## Calculated maximum shift of a host atom and gap between filled and empty levels in point defects in crystals that contain hafnium

Calculated maximum shift of a host atom and gap between filled and empty levels are given here for 7 point defects in crystals that contain hafnium. The method is PBE, and the program is VASP.

| crystal | crystal structure | defect | max. shift of a host atom (Å) | gap between filled and empty levels (eV) |
|---|---|---|---|---|
| Zr2HfTiO8 | I-42m | H interstitial, cell of 25 atoms | 0.348 | 0.0 |
| HfGeSn2O8 | Cmm2 | H interstitial, cell of 25 atoms | 0.318 | 0.0 |
| HfPtSi | half-Heusler | Pt vacancy, cell of 23 atoms | 0.276 | 0.6 |
| Zr3HfO8 | Pmm2 | Cu interstitial, cell of 25 atoms | 0.274 | 0.2 |
| ZrHf2TiO8 | P-42m | Ti-on-Hf antisite, cell of 24 atoms | 0.177 | 2.7 |
| HfGeO4 | I4_1/a | Hf-on-Ge antisite, cell of 24 atoms | 0.177 | 4.2 |
| ZrHfTi2O8 | Cmm2 | Zr-on-Ti antisite (site 2 of 2), cell of 24 atoms | 0.130 | 2.4 |

Crystals with a larger maximum shift of a host atom mostly have a smaller gap between filled and empty levels. The rule has exceptions. One exception is the Hf-on-Ge antisite in HfGeO4. Its maximum shift of a host atom of 0.177 Å exceeds the 0.130 Å of the Zr-on-Ti antisite in ZrHfTi2O8. Its gap between filled and empty levels, 4.2 eV, is nevertheless larger than the 2.4 eV of the Zr-on-Ti antisite in ZrHfTi2O8.